# Computed net spin moments per atom of crystals that contain ruthenium

The values in this table are net spin moments per atom for 6 crystals that contain ruthenium, calculated in VASP 6.6.1 at the PW91 level. All structures used here come from an earlier relaxation with PBEsol. The average atomic mass is just a consequence of the composition, so it is not an output of the calculations.

\begin{tabular}{lrrr}
\hline
crystal & structure & mean atomic mass (u) & net moment per atom (μB) \\
\hline
BaSrRu2O6 & Imm2 & 52.3 & 0.33 \\
Ba2RuPbO6 & P4/mmm & 67.9 & 0.27 \\
MnAl4NiRu2 & Cmmm & 53.0 & 0.25 \\
RuWO5 & I4mm & 52.1 & 0.13 \\
Hf2TiRuO8 & C222 & 52.8 & 0.17 \\
KLaRu2O6 & P4/mmm & 47.6 & 0.00 \\
\hline
\end{tabular}

Crystals with a higher mean atomic mass tend to have a larger net spin moment per atom as well, though this is a tendency rather than a strict rule. The trend does not hold everywhere. MnAl4NiRu2 has a higher mean atomic mass than BaSrRu2O6 (53.0 u vs. 52.3 u), and still its net spin moment per atom (0.25 μB) is smaller than that of BaSrRu2O6 (0.33 μB). BaSrRu2O6 and RuWO5 have nearly the same mean atomic mass (52.3 u and 52.1 u), but their net spin moments per atom differ clearly, at 0.33 μB and 0.13 μB. At the top end of the net spin moment per atom column sits BaSrRu2O6 with 0.33 μB. At the bottom end sits KLaRu2O6 with 0.00 μB.